For 18 crystals of space group R3 that contain oxygen, the table gives the mean nearest-neighbour distance and density as obtained from MACE-MPA-0 calculations carried out with MACE 0.3.16. The mean atomic mass is simply obtained from the formula, whereas the other values come from the calculations.

| crystal | mean nearest-neighbour distance (Å) | mean atomic mass (u) | density (g/cm³) |
|---|---|---|---|
| KNiP3O9 | 1.658 | 23.9 | 2.62 |
| ScTiAl2O6 | 1.912 | 24.3 | 4.12 |
| VAlCo2O6 | 1.916 | 29.2 | 4.99 |
| Ti2FeCoO6 | 1.927 | 30.7 | 4.68 |
| TiAlGa2O6 | 1.930 | 31.0 | 5.21 |
| ZnCuGe2O6 | 1.924 | 37.0 | 6.17 |
| Mg2Zn3CdO6 | 2.008 | 37.8 | 4.83 |
| FeNi2SbO6 | 2.001 | 39.1 | 6.04 |
| TiZn2SnO6 | 1.978 | 39.3 | 5.74 |
| YGa3O6 | 1.984 | 39.4 | 5.90 |
| Mg2HfGeO6 | 1.977 | 39.6 | 6.04 |
| Li4Ta3NbO12 | 1.949 | 42.8 | 6.51 |
| InNi2SbO6 | 2.039 | 45.0 | 6.53 |
| ZnCuSn2O6 | 2.068 | 46.2 | 6.49 |
| LiTa2HO6 | 1.782 | 46.6 | 7.78 |
| Na2Nb2Se3O3 | 2.377 | 51.7 | 4.56 |
| Lu4AlGa3O12 | 2.034 | 56.4 | 8.04 |
| AlRuBi2O6 | 2.045 | 64.2 | 8.72 |

Of the crystals listed, AlRuBi2O6 has the highest density, 8.72 g/cm³, and KNiP3O9 the lowest, 2.62 g/cm³. On the whole, the mean atomic mass is higher where the density is higher. An exception is found in ZnCuGe2O6 and Na2Nb2Se3O3, where the crystal with the higher density, ZnCuGe2O6 (6.17 g/cm³ against 4.56 g/cm³), has the lower mean atomic mass, 37.0 u against 51.7 u. We find Na2Nb2Se3O3 to be less dense than ZnCuGe2O6 even though its atoms are heavier. Each atom of Na2Nb2Se3O3 occupies more room (18.8 Å³ against 10.0 Å³), and since density is the mean atomic mass over the volume per atom, this is enough to explain the result.